For 8 crystals that contain zirconium, the table gives volume per atom and density as calculated with PET-OMAD-S in UPET 0.3.1.

```
crystal              structure  volume per atom (Å³)  density (g/cm³)
ZrHfTi2O8                   Cm                13.134             5.20
SrZrO3                     R3m                14.135             5.33
BaZrO3        cubic perovskite                14.638             6.27
Zr3TiN4                  Pm-3m                11.253             6.96
ZrTaV4              I2_12_12_1                15.252             8.64
Zr2Pd12Si3Ge               P-6                14.743            10.11
Zr2Hf2CN3                 C2/m                11.794            10.44
ZrWC2                     R-3m                11.274            11.01
```

Of the crystals in the table, ZrTaV4 has the largest volume per atom, 15.252 Å³, and Zr3TiN4 the smallest volume per atom, 11.253 Å³. Here, knowing the density of a crystal says little about its volume per atom. Recall that density equals mean atomic mass over volume per atom. For masses in u and volumes in Å³, the factor 1.6605 converts the quotient to g/cm³.